Calculated effective hole mass, density and minimum direct gap of crystals of two elements

The effective hole mass, density and minimum direct gap in this table belong to 6 crystals of two elements and result from calculations with PBE in GPAW 26.7.0.

```
crystal        hole mass (mₑ)  density (g/cm³)  minimum direct gap (eV)
CoF2 (rutile)             4.0              4.5                      0.7
BaS2 (I4/mmm)             1.0              3.6                      1.7
YF3 (Fm-3m)               2.5              5.6                      6.1
Si3Ge (Cm)                0.3              2.8                      0.4
RhF3 (R-3c)               2.8              5.3                      0.9
MgH2 (rutile)             1.0              1.4                      4.6
```

As the density rises, the effective hole mass tends to rise too. Compare YF3 and CoF2: the density is 5.6 g/cm³ for YF3 and 4.5 g/cm³ for CoF2, while the effective hole mass is 2.5 mₑ and 4.0 mₑ. So YF3 has the higher density but a smaller effective hole mass. The density ranges from 1.4 g/cm³ for MgH2 up to 5.6 g/cm³ for YF3. The 3 crystals that contain fluorine have a mean density of 5.1 g/cm³. The others average 2.6 g/cm³. Volumes from PBE tend to come out a little too large, which makes the densities a little too low.